### Minimum direct gap and effective hole mass in a set of sheets that contain germanium

Here I have collected minimum direct gap and effective hole mass for 6 sheets that contain germanium. All values were calculated with r2SCAN, using GPAW.

```
crystal    minimum direct gap (eV)  hole mass (mₑ)
Ge2SeS3                      0.652            0.35
Ge3TeSeS4                    0.798            0.40
ScGeBiTe4                    1.050            0.42
ScGeBiSe4                    1.393            0.44
ScGe2SbS5                    0.958            0.51
ScGeBiS4                     1.581            0.55
```

The minimum direct gap is largest for ScGeBiS4, with 1.581 eV, and smallest for Ge2SeS3, with 0.652 eV. In most pairs of crystals, the one with the larger minimum direct gap also has the larger effective hole mass.

Compare ScGeBiTe4 and ScGe2SbS5: minimum direct gap 1.050 eV and 0.958 eV, effective hole mass 0.42 mₑ and 0.51 mₑ. Here the crystal with the larger minimum direct gap has the smaller effective hole mass, against the trend. For the 3 entries that contain bismuth, the mean minimum direct gap is 1.341 eV. The remaining entries give 0.803 eV.